### Computed electron affinity, ionisation energy and minimum direct gap for films with (001) faces

The table lists 10 films with (001) faces. For each crystal it gives the electron affinity, ionisation energy and minimum direct gap. All values were calculated with rSCAN in VASP. The geometry of each crystal was first relaxed with PBEsol.

```json
[
  {"crystal": "SnTe(001)", "crystal structure": "rock salt", "film": "9.4 Å", "electron affinity (eV)": 3.9, "ionisation energy (eV)": 4.15, "minimum direct gap (eV)": 0.26},
  {"crystal": "NaSi2(001)", "crystal structure": "P4_132", "film": "6.4 Å", "electron affinity (eV)": 4.0, "ionisation energy (eV)": 4.30, "minimum direct gap (eV)": 0.34},
  {"crystal": "Sb3N5(001)", "crystal structure": "Cmcm", "film": "15.6 Å", "electron affinity (eV)": 5.6, "ionisation energy (eV)": 6.02, "minimum direct gap (eV)": 0.49},
  {"crystal": "SiGe(001)", "crystal structure": "Pmma", "film": "22.2 Å, H-capped", "electron affinity (eV)": 3.8, "ionisation energy (eV)": 4.71, "minimum direct gap (eV)": 0.89},
  {"crystal": "TaNO(001)", "crystal structure": "P2_1/c", "film": "5.1 Å", "electron affinity (eV)": 4.9, "ionisation energy (eV)": 7.21, "minimum direct gap (eV)": 2.26},
  {"crystal": "TiO2(001)", "crystal structure": "Pnma", "film": "9.0 Å", "electron affinity (eV)": 4.0, "ionisation energy (eV)": 6.98, "minimum direct gap (eV)": 3.13},
  {"crystal": "CaO(001)", "crystal structure": "–", "film": "14 Å, Ca at the surface", "electron affinity (eV)": 0.9, "ionisation energy (eV)": 4.33, "minimum direct gap (eV)": 3.42},
  {"crystal": "RbK2Br3(001)", "crystal structure": "–", "film": "10 Å, K at the surface", "electron affinity (eV)": 1.5, "ionisation energy (eV)": 6.37, "minimum direct gap (eV)": 4.93},
  {"crystal": "RbBr(001)", "crystal structure": "–", "film": "10 Å, Rb at the surface", "electron affinity (eV)": 1.2, "ionisation energy (eV)": 6.17, "minimum direct gap (eV)": 4.94},
  {"crystal": "LiF(001)", "crystal structure": "rock salt", "film": "16.0 Å", "electron affinity (eV)": 0.4, "ionisation energy (eV)": 8.18, "minimum direct gap (eV)": 7.84}
]
```

The minimum direct gap mostly falls as the electron affinity grows. A few crystals may break this pattern. An exception: TaNO(001) has an electron affinity of 4.9 eV, above the 3.9 eV of SnTe(001). Its minimum direct gap, 2.26 eV, is larger than the 0.26 eV of SnTe(001). LiF(001) has the largest minimum direct gap in the table, at 7.84 eV. SnTe(001) has the smallest, at 0.26 eV.